Crystals that contain titanium: minimum direct gaps

Here we collect calculated minimum direct gaps for 9 crystals that contain titanium. The calculations used mBJ and were run in VASP. Structural relaxation was done beforehand with PBE. The mean atomic mass is included for reference. It is fixed by the formula, not computed.

```
crystal     structure  mean atomic mass (u)  minimum direct gap (eV)
Ba3Ti2SnO9         Cm                 51.36                     3.38
LiTi2BiO6      P4/mmm                 40.76                     3.21
ZrTiO4           Cmmm                 33.85                     3.15
TiGeO3           P4mm                 33.70                     3.14
ZrTiGe2O6      P4/mmm                 38.03                     2.49
TiGeO4           Cmmm                 30.75                     2.44
HfTiMn2O6          R3                 43.22                     2.41
TiAl2PbO6       I-42m                 40.50                     1.54
HfTiS4          P-4m2                 59.10                     0.94
```

The minimum direct gap ranges from 0.94 eV for HfTiS4 to 3.38 eV for Ba3Ti2SnO9. In this table there is no clear relation between the mean atomic mass and the minimum direct gap. With mean atomic masses of 40.76 u and 40.50 u, LiTi2BiO6 and TiAl2PbO6 are hardly different in this respect. Their minimum direct gaps, 3.21 eV and 1.54 eV, are clearly apart.